For 7 crystals of space group I4/mmm that contain gallium I ran PET-OMAD-S calculations in UPET. The table shows the resulting elastic constant C12 and entropy at 298 K.

| crystal | C12 (GPa) | entropy at 298 K (J/(K·mol of atoms)) |
|---|---|---|
| Al2GaN3 | 31 | 13.5 |
| Sc3GaN4 | 95 | 17.6 |
| Sc2GaN3 | 58 | 18.0 |
| V2Ga | 171 | 27.9 |
| TiGa3 | 95 | 33.1 |
| NbGa3 | 122 | 34.1 |
| TaGa3 | 145 | 36.1 |

Of all the entries, V2Ga comes out with the highest elastic constant C12 (171 GPa), while the lowest elastic constant C12 belongs to Al2GaN3 (31 GPa). Crystals with a higher elastic constant C12 mostly have a higher entropy at 298 K as well, though not in every case. It doesn't hold for every pair. For V2Ga I get an elastic constant C12 of 171 GPa and an entropy at 298 K of 27.9 J/(K·mol of atoms), for NbGa3 an elastic constant C12 of 122 GPa and an entropy at 298 K of 34.1 J/(K·mol of atoms), so V2Ga has the higher elastic constant C12 but its entropy at 298 K is lower.